Below you will find 12 point defects in crystals that contain tin. Their maximum shift of a host atom, defect formation energy and outward shift of the neighbours were calculated with SevenNet-l3i5, and SevenNet 0.13.0 was the program used.

| crystal | crystal structure | defect | max. shift of a host atom (Å) | defect formation energy (eV) | mean outward shift of neighbours (Å) |
|---|---|---|---|---|---|
| Si7Ge8Sn | Pm | Ge vacancy (site 5 of 8), cell of 31 atoms | 2.178 | 1.9 | -0.62 |
| Si4Sn | Cm | Si vacancy (site 7 of 8), cell of 29 atoms | 1.977 | 1.3 | -0.48 |
| Ge15Sn | P3m1 | Ge vacancy (site 1 of 15), cell of 47 atoms | 0.508 | 1.4 | -0.40 |
| Si2Ge3Sn | Imm2 | Ge vacancy (next to 2 Ge and 2 Sn), cell of 29 atoms | 0.434 | 1.0 | -0.37 |
| Li4Mg2SiSn | Cmm2 | Mg-on-Li antisite (site 1 of 5), cell of 32 atoms | 0.244 | 0.8 | 0.09 |
| ZrSn3O8 | Immm | O vacancy (site 1 of 3), cell of 23 atoms | 0.199 | 4.5 | -0.02 |
| SiGe4Sn | P3m1 | Sn-on-Si antisite, cell of 54 atoms | 0.193 | -0.1 | 0.19 |
| VFe2Sn | Heusler | Sn-on-Fe antisite, cell of 32 atoms | 0.188 | 2.6 | 0.17 |
| Ge2Sn3 | R-3m | Ge-on-Sn antisite (next to 3 Ge and 1 Sn), cell of 30 atoms | 0.137 | 0.1 | -0.13 |
| SiGe2SnO8 | Cmmm | Sn-on-Ge antisite, cell of 24 atoms | 0.133 | 0.4 | 0.10 |
| Mg2SiSnN4 | I-4 | Mg-on-Sn antisite, cell of 32 atoms | 0.070 | 1.6 | 0.01 |
| Si4SnC5 | Cm | C vacancy (site 1 of 5), cell of 29 atoms | 0.052 | 3.0 | 0.02 |

- Looking down the column, the Ge vacancy in Si7Ge8Sn has the largest maximum shift of a host atom in the table (2.178 Å), while the C vacancy in Si4SnC5 has the smallest (0.052 Å).
- Next, compare outward shift of the neighbours and maximum shift of a host atom. In this table, a larger outward shift of the neighbours usually goes along with a smaller maximum shift of a host atom.
- Not every pair follows it. Compare the Mg-on-Li antisite in Li4Mg2SiSn and the Ge-on-Sn antisite in Ge2Sn3: the outward shift of the neighbours of the Mg-on-Li antisite in Li4Mg2SiSn is 0.09 Å, that of the Ge-on-Sn antisite in Ge2Sn3 is -0.13 Å, but for the maximum shift of a host atom we find 0.244 Å for the Mg-on-Li antisite in Li4Mg2SiSn and 0.137 Å for the Ge-on-Sn antisite in Ge2Sn3, so the maximum shift of a host atom of the Mg-on-Li antisite in Li4Mg2SiSn is larger.
- Likewise, comparing the Sn-on-Si antisite in SiGe4Sn and the Mg-on-Sn antisite in Mg2SiSnN4 shows that the tendency does not always hold. The outward shift of the neighbours is larger for the Sn-on-Si antisite in SiGe4Sn (0.19 Å) than for the Mg-on-Sn antisite in Mg2SiSnN4 (0.01 Å), but the maximum shift of a host atom is larger for the Sn-on-Si antisite in SiGe4Sn (0.193 Å) than for the Mg-on-Sn antisite in Mg2SiSnN4 (0.070 Å).

Here every defect is neutral, and the energies assume that atoms are exchanged with the pure elements.